### Films with (100) faces that contain carbon: density of states near the Fermi level, surface energy and work function

Below are 11 films with (100) faces that contain carbon. For each one the density of states near the Fermi level, surface energy and work function were calculated with PBE, using Quantum ESPRESSO.

```
crystal,crystal structure,film,DOS within 0.2 eV of the Fermi level (states/eV per atom),surface energy (J/m²),work function (eV)
Hf2CN(100),C2/m,14.6 Å,0.253,3.2,3.22
HfTiC(100),Cmmm,7.1 Å,1.059,2.2,3.43
Ti2Mo2CN(100),Imm2,8.4 Å,0.761,2.0,3.75
Ta4WC5(100),I4/m,7.1 Å,0.345,2.0,3.83
Ti3CN2(100),P2_1/m,10.5 Å,0.408,2.9,3.86
Ti2SiC(100),Pmn2_1,6.0 Å,0.415,2.0,3.90
TiMo3CN(100),Imm2,8.5 Å,0.789,2.1,3.91
Ti3Ta2NbC6(100),C2/m,4.7 Å,0.486,3.6,4.03
Ti5C2N3(100),C2/m,8.7 Å,0.512,3.8,4.14
ZrTa5C6(100),C2/m,4.8 Å,0.672,3.6,4.17
Si5Ge3C2(100),I-4m2,5.4 Å,0.403,1.0,4.94
```

In this table, knowing the density of states near the Fermi level does not tell us much about the surface energy.